# Results for point defects in crystals that contain oxygen: distance to the site's neighbours and gap between filled and empty levels

In the table below are the distance to the site's neighbours and gap between filled and empty levels of 9 point defects in crystals that contain oxygen. These values were not taken from elsewhere but calculated by us with r2SCAN in VASP 6.6.1.

| crystal | crystal structure | defect | mean distance to neighbours (Å) | gap between filled and empty levels (eV) |
|---|---|---|---|---|
| ZnO | zinc blende | Sn-doped, cell of 32 atoms | 2.1770 | 1.194 |
| YVO4 | I4_1/a | Ta-doped, cell of 24 atoms | 1.8681 | 3.176 |
| ZnSnO3 | R3c | Si-doped, cell of 40 atoms | 1.8537 | 2.010 |
| Mg4ZnO5 | C2/m | 25% Li | 2.1498 | 0.000 |
| HfO2 | Pca2_1 | Cu-doped, cell of 24 atoms | 2.1452 | 0.422 |
| MgO | rock salt | Sr-doped, cell of 54 atoms | 2.2993 | 5.409 |
| SrTa2O6 | P4/mmm | Hf-doped, cell of 36 atoms | 2.0606 | 0.000 |
| AlCuO2 | R-3m | Au-doped, cell of 28 atoms | 2.1735 | 0.724 |
| ZrCrO3 | Pnma | 8.33% N | 2.0391 | 0.000 |

The gap between filled and empty levels and the distance to the site's neighbours do not appear to be connected in any clear way for these crystals.